Crystals of space group P3m1: calculated minimum direct gaps

For 6 crystals of space group P3m1 we collect here the minimum direct gaps, obtained from calculations with WC in ABINIT. The geometries used here come from an earlier relaxation with r2SCAN. The mean atomic mass column needs no calculation, since it is fixed by the formula of each crystal.

| crystal | mean atomic mass (u) | minimum direct gap (eV) |
|---|---|---|
| GeC | 42.3 | 3.1 |
| Al2InP3 | 43.6 | 1.8 |
| HgPbS2 | 118.0 | 0.8 |
| HgPbSe2 | 141.4 | 0.5 |
| HgPbTe2 | 165.7 | 0.4 |
| MgGeN2 | 31.2 | 0.3 |

The minimum direct gap is largest for GeC (3.1 eV) and smallest for MgGeN2 (0.3 eV). The mean atomic mass does not follow the minimum direct gap in any recognisable way across this set. In the series HgPbS2 0.8 eV, HgPbSe2 0.5 eV, HgPbTe2 0.4 eV, only one element changes, moving down a group of the periodic table, and the minimum direct gap falls at every step. The 3 crystals that contain lead have a mean minimum direct gap of 0.6 eV, the others one of 1.7 eV.